**Maximum atomic spin moment and volume per atom for a set of crystals that contain oxygen**

The table below lists the maximum atomic spin moment and volume per atom of 18 crystals that contain oxygen, calculated with PBE+U in VASP.

\begin{tabular}{lrrr}
\hline
crystal & structure & max. spin moment of an atom (μB) & volume per atom (Å³) \\
\hline
KBa2V2O7 & I4mm & 0.68 & 14.11 \\
VSnOF5 & C2/m & 1.00 & 13.82 \\
CaV2Cd2O7 & Cmc2\_1 & 1.01 & 11.91 \\
YV3AgO8 & P3m1 & 1.05 & 12.44 \\
Ba4NiRe2O12 & R3m & 1.77 & 14.63 \\
BaV2Ni2O8 & R-3 & 1.77 & 13.19 \\
SrNi2Bi2O7 & C2 & 2.04 & 16.97 \\
Rb2CrW3O12 & C2/m & 2.06 & 15.29 \\
CoS2O5 & C2/c & 2.76 & 13.38 \\
Cr7CdO12 & Im-3 & 3.06 & 10.45 \\
MnBi2O6 & P4\_2/mnm & 3.33 & 13.70 \\
Fe3Bi4O6F6 & I-43m & 3.76 & 16.16 \\
RbFeP3O9 & R3 & 3.77 & 16.66 \\
CaMnBO4 & Ccc2 & 3.88 & 14.03 \\
CrFeNi4O8 & C2/m & 4.24 & 10.56 \\
Cs5Mn2FeO6 & I-42d & 4.40 & 24.43 \\
VMnO2F2 & Ama2 & 4.58 & 12.14 \\
MnB4O7 & Pmn2\_1 & 4.67 & 8.33 \\
\hline
\end{tabular}

In this table, the maximum atomic spin moment and the volume per atom show no clear relation.